The following table gives calculated values for the density of states near the Fermi level and maximum atomic spin moment of 11 crystals that contain chromium. The calculations were carried out in Quantum ESPRESSO with PBE.

\begin{tabular}{lrrr}
\hline
crystal & structure & DOS within 0.2 eV of the Fermi level (states/eV per atom) & max. spin moment of an atom (μB) \\
\hline
CrWO6 & P4/mmm & 0.393 & 0.169 \\
CrCoGe2 & P2\_1 & 0.690 & 0.944 \\
TaCrN2 & P-3m1 & 0.621 & 1.367 \\
Rb2CrHgF6 & Fm-3m & 0.885 & 1.711 \\
ZrHfCr2N4 & P2/m & 0.232 & 1.948 \\
Ti4CrN5 & R-3m & 0.432 & 1.992 \\
HfCrN2 & P-3m1 & 0.289 & 2.163 \\
CrAlInCu & P4mm & 0.459 & 2.375 \\
CrSb & NiAs type & 0.553 & 2.851 \\
CrNiTe2 & P-3m1 & 0.715 & 2.985 \\
CrFeTe2 & Imm2 & 0.814 & 3.274 \\
\hline
\end{tabular}

For the crystals listed, maximum atomic spin moment and density of states near the Fermi level appear to be unrelated. Among these crystals, the maximum atomic spin moment is largest for CrFeTe2 and smallest for CrWO6, with values of 3.274 μB and 0.169 μB respectively.